Computed band gap, density and volume per atom for a set of crystals with the zinc-blende structure

Using VASP at the PBE+U level, we calculated the band gap, density and volume per atom of 11 crystals with the zinc-blende structure. The results are tabulated below.

| crystal | band gap (eV) | density (g/cm³) | volume per atom (Å³) |
|---|---|---|---|
| ZnTe | 1.323 | 5.5 | 29.222 |
| HgSe | 0.000 | 7.5 | 30.828 |
| CdSe | 0.487 | 5.3 | 29.820 |
| PbSe | 0.660 | 5.8 | 40.943 |
| CuBr | 1.806 | 5.0 | 23.891 |
| MgSe | 2.541 | 3.2 | 26.898 |
| CdS | 1.036 | 4.6 | 26.098 |
| CuCl | 2.070 | 4.0 | 20.297 |
| ZnS | 2.445 | 4.1 | 19.700 |
| ZnSe | 1.484 | 5.2 | 23.162 |
| CuI | 2.120 | 5.5 | 28.833 |

The largest volume per atom in the table belongs to PbSe, at 40.943 Å³, and the smallest to ZnS, at 19.700 Å³. Crystals with a larger volume per atom generally have a higher density as well, although the trend is not without exceptions. MgSe and ZnSe go against this tendency. MgSe has the larger volume per atom (26.898 Å³ against 23.162 Å³), yet its density is lower (3.2 g/cm³ against 5.2 g/cm³). Density follows directly from two quantities: the mean atomic mass in u and the volume per atom in Å³. Their ratio, multiplied by 1.6605, is the density in g/cm³. For the 5 entries that contain selenium, the mean volume per atom comes to 30.330 Å³. For all other entries it is 24.674 Å³. The volume per atom increases at each step along ZnSe 23.162 Å³, CdSe 29.820 Å³, HgSe 30.828 Å³, in which a single element is replaced by the next one down its group.